### Band gaps of selected crystals that contain yttrium

The table lists the band gaps of 13 crystals that contain yttrium, calculated at the MS2 level with GPAW. Prior to these calculations, all structures had been relaxed using r2SCAN. Unlike the other columns, the mean atomic mass is determined by the formula alone and not by the calculations.

| crystal | structure | band gap (eV) | mean atomic mass (u) |
|---|---|---|---|
| Y3AlF12 | Im-3m | 7.04 | 33 |
| YAlO3 | R32 | 4.53 | 33 |
| LuYSi2O7 | C2 | 5.09 | 39 |
| YSc2InN4 | Cmmm | 1.07 | 44 |
| YScTaNbO8 | P2 | 4.04 | 45 |
| Y3AlP4 | Pm-3m | 0.00 | 52 |
| Y3ScP4 | Pm-3m | 0.00 | 54 |
| Y3InN4 | C2/m | 1.30 | 55 |
| Y3GaP4 | Pm-3m | 0.00 | 58 |
| Y3InP4 | Pm-3m | 0.00 | 63 |
| Y3TlP4 | Pm-3m | 0.00 | 74 |
| Y2Mg3Cd5 | Amm2 | 0.00 | 81 |
| Cs2Y2Hg2Se3S3 | Cm | 2.02 | 98 |

Crystals that contain oxygen, 3 in number, show a mean band gap of 4.55 eV, whereas the others show a mean of 1.14 eV. A higher mean atomic mass is, for the most part, accompanied by a smaller band gap. One departure from the trend concerns Cs2Y2Hg2Se3S3 and Y3AlP4: the mean atomic mass of Cs2Y2Hg2Se3S3 is higher (98 u versus 52 u), yet its band gap (2.02 eV) is larger than that of Y3AlP4 (0.00 eV).